Table of distance to the site's neighbours and change in volume per atom for point defects in crystals that contain aluminium

Calculations with r2SCAN, run in GPAW, provide the distance to the site's neighbours and change in volume per atom of the 13 point defects in crystals that contain aluminium below.

```
crystal	crystal structure	defect	mean distance to neighbours (Å)	change in volume (%)
Al5CuMo2	P4/mmm	20% Hg	2.8526	5.3
V2AlC	P6_3/mmc	25% Cl	2.5302	5.1
Nb3Al	Pm-3n	16.7% Zr	3.0641	3.2
AlInAs2	R3m	12.5% Sn	2.6712	2.9
Al2AsP	R3m	14.3% Sn	2.5938	2.0
LaY2AlO6	R3	16.7% N	2.2601	1.7
AlInSbAs	P3m1	Sn-doped, cell of 36 atoms	2.7894	1.7
Ti4AlSi3	I4/mmm	16.7% As	2.7750	1.4
Al6SbAs4P	C222	6.25% Te	2.6972	0.8
Al3Ir	P6_3/mmc	16.7% Ga	2.7625	0.3
Al2Ga4P3N3	P3m1	Ge-doped, cell of 36 atoms	2.3276	0.2
AlGa3Sb4	P3m1	25% Sn	2.6659	0.2
Al3Ag	Cmmm	Pd-doped, cell of 32 atoms	2.8013	-1.0
```

No clear pattern connects the distances to the site's neighbours in this table with the changes in volume per atom. Compare AlInAs2 with 12.5% Sn and AlGa3Sb4 with 25% Sn. Their distances to the site's neighbours almost agree, 2.6712 Å against 2.6659 Å, but their changes in volume per atom differ clearly, 2.9 % against 0.2 %.